Table of formation energy, transverse speed of sound and shear modulus for crystals of space group R-3m

The following formation energy, transverse speed of sound and shear modulus of 20 crystals of space group R-3m were calculated with UPET at the PET-MAD-S 1.6 level.

```json
[
  {"crystal": "ZrAg", "formation energy (eV/atom)": 0.1573, "transverse speed of sound (km/s)": 1.224, "shear modulus (GPa)": 12.14},
  {"crystal": "AlCd", "formation energy (eV/atom)": 0.1350, "transverse speed of sound (km/s)": 1.872, "shear modulus (GPa)": 21.41},
  {"crystal": "CuAgSn", "formation energy (eV/atom)": 0.1088, "transverse speed of sound (km/s)": 1.622, "shear modulus (GPa)": 21.96},
  {"crystal": "CdSn2As2", "formation energy (eV/atom)": -0.0759, "transverse speed of sound (km/s)": 1.510, "shear modulus (GPa)": 15.27},
  {"crystal": "Ge2SeS", "formation energy (eV/atom)": -0.1499, "transverse speed of sound (km/s)": 2.668, "shear modulus (GPa)": 35.82},
  {"crystal": "HfZn3Ga3", "formation energy (eV/atom)": -0.1813, "transverse speed of sound (km/s)": 2.457, "shear modulus (GPa)": 46.92},
  {"crystal": "ZnGeSe2", "formation energy (eV/atom)": -0.3427, "transverse speed of sound (km/s)": 2.358, "shear modulus (GPa)": 33.26},
  {"crystal": "PtSn3S8", "formation energy (eV/atom)": -0.5144, "transverse speed of sound (km/s)": 2.452, "shear modulus (GPa)": 29.24},
  {"crystal": "Y4Zn2CuIr", "formation energy (eV/atom)": -0.5231, "transverse speed of sound (km/s)": 2.208, "shear modulus (GPa)": 35.31},
  {"crystal": "SrZrSb2", "formation energy (eV/atom)": -1.0031, "transverse speed of sound (km/s)": 2.301, "shear modulus (GPa)": 30.67},
  {"crystal": "Nb3N2", "formation energy (eV/atom)": -1.0092, "transverse speed of sound (km/s)": 2.811, "shear modulus (GPa)": 64.01},
  {"crystal": "YAl4N5", "formation energy (eV/atom)": -1.4001, "transverse speed of sound (km/s)": 5.734, "shear modulus (GPa)": 153.64},
  {"crystal": "Ti5C2N3", "formation energy (eV/atom)": -1.6557, "transverse speed of sound (km/s)": 5.756, "shear modulus (GPa)": 171.10},
  {"crystal": "Zr2Ti2CN3", "formation energy (eV/atom)": -1.7256, "transverse speed of sound (km/s)": 5.108, "shear modulus (GPa)": 162.70},
  {"crystal": "Sr2AsBr", "formation energy (eV/atom)": -1.9126, "transverse speed of sound (km/s)": 2.182, "shear modulus (GPa)": 19.76},
  {"crystal": "Zr4HfN5", "formation energy (eV/atom)": -1.9678, "transverse speed of sound (km/s)": 3.945, "shear modulus (GPa)": 131.38},
  {"crystal": "Y3Sc4N7", "formation energy (eV/atom)": -2.0723, "transverse speed of sound (km/s)": 5.211, "shear modulus (GPa)": 137.70},
  {"crystal": "CsRbBr2", "formation energy (eV/atom)": -2.1129, "transverse speed of sound (km/s)": 1.358, "shear modulus (GPa)": 6.41},
  {"crystal": "CsRbF2", "formation energy (eV/atom)": -2.8840, "transverse speed of sound (km/s)": 1.680, "shear modulus (GPa)": 12.19},
  {"crystal": "SrCdF4", "formation energy (eV/atom)": -3.3779, "transverse speed of sound (km/s)": 2.419, "shear modulus (GPa)": 30.85}
]
```

Where the shear modulus is higher, the transverse speed of sound is mostly higher too. The tendency does not hold for Y4Zn2CuIr and PtSn3S8. With a higher shear modulus (35.31 GPa against 29.24 GPa), Y4Zn2CuIr still has a lower transverse speed of sound (2.208 km/s against 2.452 km/s). Another counterexample comes from CuAgSn, whose shear modulus (21.96 GPa) is higher than that of Sr2AsBr (19.76 GPa). Its transverse speed of sound, however, is lower, at 1.622 km/s versus 2.182 km/s for Sr2AsBr. Averaged over the 6 crystals that contain nitrogen, the transverse speed of sound is 4.761 km/s, compared with 2.022 km/s for the rest.